Net spin moment per atom and band gap across single layers

The table below covers 8 single layers. The net spin moment per atom and band gap in it were calculated with WC, using Quantum ESPRESSO. One thing to keep in mind: the structures were relaxed beforehand with a different method, PBE.

| crystal | net moment per atom (μB) | band gap (eV) |
|---|---|---|
| CoCl2 | 1.000 | 0.1 |
| Mn2CrO6 | 0.889 | 0.0 |
| CrBr3 | 0.750 | 1.5 |
| Cr2ICl5 | 0.750 | 1.4 |
| CrI3 | 0.750 | 1.2 |
| CrI2Cl | 0.750 | 1.2 |
| VCrBr6 | 0.625 | 0.0 |
| VBr3 | 0.500 | 0.0 |

The net spin moment per atom spans from 0.500 μB for VBr3 up to 1.000 μB for CoCl2. If you try to match band gap against net spin moment per atom, nothing systematic comes out here. Take the 3 crystals that contain bromine. Their mean net spin moment per atom is 0.625 μB. For the remaining crystals it's 0.828 μB.